The table lists gap between filled and empty levels, maximum atomic spin moment and substitution energy for 12 point defects in crystals that contain oxygen, calculated with r2SCAN+rVV10 in the unnamed code.

| crystal | crystal structure | defect | gap between filled and empty levels (eV) | max. spin moment of an atom (μB) | substitution energy (eV) |
|---|---|---|---|---|---|
| LaAlO3 | R-3c | Pd-doped, cell of 40 atoms | 0.00 | 0.648 | 8.874 |
| LaYAl2O6 | R32 | Cd-doped, cell of 40 atoms | 0.00 | 0.126 | 8.608 |
| Ca2SnO4 | Pbam | Ga-doped, cell of 56 atoms | 0.00 | 0.129 | 2.422 |
| BaNiO2 | Cmcm | Cu-doped, cell of 32 atoms | 0.37 | 0.565 | 0.826 |
| SrSnB2O6 | R-3 | Bi-doped, cell of 40 atoms | 0.39 | 0.132 | 3.269 |
| Sr3Ti2O7 | I4/mmm | P-doped, cell of 48 atoms | 0.77 | 0.443 | 8.166 |
| In2Si2O7 | C2/m | B-doped, cell of 44 atoms | 0.80 | 0.553 | 4.305 |
| AlPO4 | I-4 | Ge-doped, cell of 30 atoms | 0.82 | 0.181 | 6.743 |
| LaVO4 | P2_1/c | Hf-doped, cell of 24 atoms | 0.85 | 0.662 | 1.202 |
| BaZrO3 | I4/mcm | V-doped, cell of 40 atoms | 0.94 | 0.840 | 3.437 |
| CaAl2O4 | P2_1/m | Ti-doped, cell of 56 atoms | 0.97 | 0.683 | 1.385 |
| HfO2 | P4_2/nmc | Fe-doped, cell of 48 atoms | 1.08 | 3.240 | 8.166 |

If the table is split, the 3 crystals that contain lanthanum come to a mean gap between filled and empty levels of 0.28 eV, the rest to 0.68 eV. A larger maximum atomic spin moment generally goes with a larger gap between filled and empty levels here, though not in every case. Not every pair fits. Although the maximum atomic spin moment of Pd-doped LaAlO3 is larger than that of Ge-doped AlPO4 (0.648 μB, 0.181 μB), its gap between filled and empty levels, 0.00 eV, is smaller than the 0.82 eV of Ge-doped AlPO4.

Reference for defect energies: neutral defects, atoms exchanged with the pure elements.